The formation energy, maximum zone-centre phonon frequency without LO shift and minimum optical phonon frequency of crystals that contain zirconium

Calculations with PBEsol, performed in the unnamed plane-wave code, provide the formation energy, maximum zone-centre phonon frequency without LO shift and minimum optical phonon frequency of 16 crystals that contain zirconium, which are shown in the table.

```
crystal,structure,formation energy (eV/atom),"max. phonon at Γ, no LO shift (cm⁻¹)",min. optical phonon at Γ (cm⁻¹)
Sr2ZrHfO6,Fm-3m,-3.351,859.0,-179
Ca2ZrHfO6,P4/mmm,-3.218,826.6,-174
Zr3Ge3N8,R-3m,-0.673,825.4,92
Sr2ZrRuO6,I4/m,-2.636,801.3,-40
ZrTiO4,P2/c,-3.280,800.8,107
BaSrZrNbO6,Pmmm,-3.127,741.6,-53
ZrTi2Pb3O9,P4/mmm,-2.388,736.5,-204
ZrGeO4,P-4m2,-2.377,699.4,-76
Ba2ZrNbO6,P4/mmm,-3.155,657.2,82
Zr2CN,R-3m,-1.476,632.3,173
Zr2HfTiN4,I-4m2,-1.879,554.1,151
ZrSiN2,P4/mmm,-0.691,538.5,-364
ZrRu2Si2,I4/mmm,-0.811,492.4,105
Zr2TiPdSi4,Pm,-0.730,418.1,82
Li5Zr2,R-3m,0.390,406.8,87
ZrTaSi,P4/nmm,-0.757,357.8,133
```

The values of formation energy span the interval between Sr2ZrHfO6, at -3.351 eV/atom, and Li5Zr2, at 0.390 eV/atom. In general, the maximum zone-centre phonon frequency without LO shift is lower where the formation energy is higher, with some exceptions. Not every pair follows this rule. With -0.673 eV/atom against -3.155 eV/atom, Zr3Ge3N8 has a higher formation energy than Ba2ZrNbO6, but its maximum zone-centre phonon frequency without LO shift is higher: 825.4 cm⁻¹ compared with 657.2 cm⁻¹. The 8 crystals that contain oxygen have a mean formation energy of -2.942 eV/atom, compared with -0.828 eV/atom for the others. In the table of phonon frequencies, a negative value stands for an imaginary frequency. An imaginary frequency means that the structure is not stable in this form.